**Computed Fermi velocity, formation energy and density of states near the Fermi level, crystals of space group C2/m**

This table holds the Fermi velocity, formation energy and density of states near the Fermi level of 7 crystals of space group C2/m, calculated with LDA in GPAW. The mean atomic mass column comes straight from the formula, not from the calculations.

```
crystal  mean Fermi velocity (×10⁵ m/s)  mean atomic mass (u)  formation energy (eV/atom)  DOS within 0.2 eV of the Fermi level (states/eV per atom)
MnCoNi2                            2.17                    58                       0.044                                                      1.536
CoGeTe2                            5.66                    97                       0.009                                                      0.674
ZnAg3                             11.91                    97                      −0.035                                                      0.247
ZnNiPt2                            3.46                   129                      −0.258                                                      0.912
AuSe                               5.84                   138                      −0.039                                                      0.230
CdNiPt2                            3.32                   140                      −0.121                                                      0.979
InNiPt2                            4.09                   141                      −0.212                                                      0.726
```

The Fermi velocity ranges from 2.17 ×10⁵ m/s for MnCoNi2 to 11.91 ×10⁵ m/s for ZnAg3. Sorting by Fermi velocity roughly reverses the order by density of states near the Fermi level, since higher Fermi velocities tend to come with lower densities of states near the Fermi level. An exception is ZnAg3: its Fermi velocity is higher than that of AuSe (11.91 ×10⁵ m/s against 5.84 ×10⁵ m/s), yet its density of states near the Fermi level is higher (0.247 states/eV per atom against 0.230 states/eV per atom). The 4 crystals that contain nickel have a mean Fermi velocity of 3.26 ×10⁵ m/s, the others one of 7.80 ×10⁵ m/s.